### Calculated Young's modulus, elastic constant C44 and maximum zone-centre phonon frequency without LO shift across crystals of space group P4mm

Using PET-MAD-S 1.6 in UPET 0.3.1, we calculated the Young's modulus, elastic constant C44 and maximum zone-centre phonon frequency without LO shift of 8 crystals of space group P4mm, and the results are listed below.

```
crystal      Young's modulus (GPa)  C44 (GPa)  max. phonon at Γ, no LO shift (cm⁻¹)
Rb2Na2PBr                    23.35        7.2                                250.85
NbAlPtRu                    177.00       92.3                                333.23
YSc2InN4                    290.44      128.5                                607.75
NbCuPtRu                    127.31       78.2                                230.13
MgZrInRu                    116.76       59.3                                288.22
Nb2Mo2Si7Ge                 365.88      189.7                                413.45
K2Na2PBr                     22.02        7.2                                258.92
ReMoO6                      219.78       60.4                                900.47
```

Of all entries, Nb2Mo2Si7Ge has the highest Young's modulus at 365.88 GPa, and K2Na2PBr has the lowest Young's modulus at 22.02 GPa. On the whole, Young's modulus and elastic constant C44 go together here: where the Young's modulus is higher, the elastic constant C44 is usually higher too. Exceptions exist. Take ReMoO6: its Young's modulus, 219.78 GPa, is higher than that of NbAlPtRu, 177.00 GPa. Yet its elastic constant C44, 60.4 GPa, is lower than that of NbAlPtRu, 92.3 GPa.